Below you will find 11 crystals that contain nitrogen. Their minimum optical phonon frequency, elastic constant C33 and longitudinal speed of sound were calculated with SevenNet-l3i5, and SevenNet was the program used.

```
crystal	min. optical phonon at Γ (cm⁻¹)	C33 (GPa)	longitudinal speed of sound (km/s)
Ta3VCN3 (P3m1)	72	758	6.383
TaW2N3 (P-6m2)	69	704	5.736
HfWCN (P4/mmm)	-269	693	5.263
TaNb2CN2 (P-6m2)	107	683	7.277
CrMo3N4 (P-3m1)	-48	664	7.128
HfWN2 (P-3m1)	60	633	5.628
Ta4VN5 (I4/m)	63	559	5.637
TiNb2CN2 (P3m1)	103	396	7.724
ZrHfWN3 (P3m1)	83	373	5.753
MgSiN2 (I-42d)	291	204	9.970
InCd2N (R-3m)	41	77	3.184
```

One trend stands out: when the minimum optical phonon frequency is higher, the longitudinal speed of sound is in most cases higher too. Looking closely, TaW2N3 and CrMo3N4 do not fit the pattern. The minimum optical phonon frequency is 69 cm⁻¹ for TaW2N3 and -48 cm⁻¹ for CrMo3N4, while the longitudinal speed of sound is 5.736 km/s for TaW2N3 and 7.128 km/s for CrMo3N4, so the longitudinal speed of sound of TaW2N3 is lower. The 3 crystals that contain hafnium have a mean minimum optical phonon frequency of -42 cm⁻¹. For the others, the mean is 87 cm⁻¹. Some phonon frequencies in a table like this one can be negative. By convention these stand for imaginary frequencies, which show that the structure is not stable in this form.